Computed density of states near the Fermi level and substitution energy of point defects in crystals that contain indium

Let's look at 12 point defects in crystals that contain indium. We use GPAW with PBEsol to calculate their density of states near the Fermi level and substitution energy, and the table sums them up.

| crystal | crystal structure | defect | DOS within 0.4 eV of the Fermi level (states/eV per atom) | substitution energy (eV) |
|---|---|---|---|---|
| Nb3In | Pm-3n | Zn-doped, cell of 32 atoms | 1.30 | 0.220 |
| Ca2Mg3In | R-3m | Sn-doped, cell of 24 atoms | 0.58 | -1.000 |
| In2Ni | I4/mcm | Pt-doped, cell of 24 atoms | 0.48 | -0.746 |
| In | I4/mmm | Au-doped, cell of 32 atoms | 0.43 | -0.086 |
| InAgAu | half-Heusler | Pb-doped, cell of 24 atoms | 0.37 | 0.399 |
| LuInAu2 | Heusler | Pb-doped, cell of 32 atoms | 0.35 | 0.631 |
| TaInS2 | P-6m2 | Br-doped, cell of 36 atoms | 0.33 | 0.642 |
| InBP2 | R3m | Hg-doped, cell of 28 atoms | 0.17 | 0.289 |
| Li5In4 | P-3m1 | Pb-doped, cell of 36 atoms | 0.17 | 0.299 |
| GaIn2Sb3 | P3m1 | Pb-doped, cell of 24 atoms | 0.13 | 0.891 |
| In2TeC | R3m | Bi-doped, cell of 28 atoms | 0.13 | 1.138 |
| In2SbAs | R3m | Sn-doped, cell of 28 atoms | 0.12 | 0.677 |

When the density of states near the Fermi level goes up, the substitution energy mostly goes down. Pb-doped LuInAu2 breaks this: its density of states near the Fermi level is 0.35 states/eV per atom against 0.17 states/eV per atom for Hg-doped InBP2, so it has the higher density of states near the Fermi level, yet its substitution energy of 0.631 eV is higher than the 0.289 eV of Hg-doped InBP2. Bi-doped In2TeC has the highest substitution energy in the table, 1.138 eV, and Sn-doped Ca2Mg3In has the lowest, -1.000 eV.